Data on volume per atom, band gap and density for crystals with the half-Heusler structure

This table contains calculated volume per atom, band gap and density for 8 crystals with the half-Heusler structure. Method: r2SCAN+D3(BJ). Program: GPAW. Unlike the other quantities, the mean atomic mass requires no calculation beyond the formula.

```json
[
  {"crystal": "CaAuBi", "volume per atom (Å³)": 27.0, "band gap (eV)": 0.00, "density (g/cm³)": 9.137, "mean atomic mass (u)": 149},
  {"crystal": "LiZnAs", "volume per atom (Å³)": 16.8, "band gap (eV)": 1.34, "density (g/cm³)": 4.857, "mean atomic mass (u)": 49},
  {"crystal": "LiCdN", "volume per atom (Å³)": 12.4, "band gap (eV)": 0.00, "density (g/cm³)": 5.959, "mean atomic mass (u)": 44},
  {"crystal": "LiZnP", "volume per atom (Å³)": 15.1, "band gap (eV)": 1.55, "density (g/cm³)": 3.783, "mean atomic mass (u)": 34},
  {"crystal": "LiGaC", "volume per atom (Å³)": 10.1, "band gap (eV)": 1.30, "density (g/cm³)": 4.839, "mean atomic mass (u)": 30},
  {"crystal": "LiZnN", "volume per atom (Å³)": 9.5, "band gap (eV)": 1.14, "density (g/cm³)": 5.051, "mean atomic mass (u)": 29},
  {"crystal": "LiAlC", "volume per atom (Å³)": 9.7, "band gap (eV)": 1.20, "density (g/cm³)": 2.610, "mean atomic mass (u)": 15},
  {"crystal": "MgBeC", "volume per atom (Å³)": 9.8, "band gap (eV)": 1.29, "density (g/cm³)": 2.554, "mean atomic mass (u)": 15}
]
```

Crystals with a higher density tend to have a higher mean atomic mass. Against the trend, LiZnN, although its density (5.051 g/cm³) is higher than that of LiZnP (3.783 g/cm³), has a mean atomic mass of 29 u, which is lower than the 34 u of LiZnP. LiZnP is less dense than LiZnN although its atoms are heavier. The reason is the volume per atom: 15.1 Å³ for LiZnP against 9.5 Å³ for LiZnN. For LiZnN 5.051 g/cm³, LiZnP 3.783 g/cm³, LiZnAs 4.857 g/cm³, the density is not monotonic in the position of the varied element within its group. Across the table, the density ranges from 2.554 g/cm³ for MgBeC to 9.137 g/cm³ for CaAuBi.